Calculated mean nearest-neighbour distance and density of states near the Fermi level of films with (10-11) faces that contain aluminium

This table contains calculated mean nearest-neighbour distance and density of states near the Fermi level for 6 films with (10-11) faces that contain aluminium. Method: r2SCAN. Code: unnamed code.

| crystal | crystal structure | film | mean nearest-neighbour distance (Å) | DOS within 0.2 eV of the Fermi level (states/eV per atom) |
|---|---|---|---|---|
| AlGa8Ni6(10-11) | R-3 | 11.1 Å | 2.38 | 0.41 |
| Ta18Al19Ga2(10-11) | – | 13 Å, Ga at the surface | 2.63 | 0.57 |
| AlB2(10-11) | P6/mmm | 14.2 Å | 1.91 | 0.08 |
| Ta6Al7(10-11) | – | 13 Å, Al at the surface | 2.63 | 0.60 |
| Ta18Al19Ge2(10-11) | – | 13 Å, Ge at the surface | 2.63 | 0.58 |
| Ta18Al19Si2(10-11) | – | 13 Å, Si at the surface | 2.62 | 0.57 |

No crystal in the table exceeds Ta6Al7(10-11) in density of states near the Fermi level (0.60 states/eV per atom), and none falls below AlB2(10-11) (0.08 states/eV per atom). Crystals with a larger mean nearest-neighbour distance tend to have a higher density of states near the Fermi level.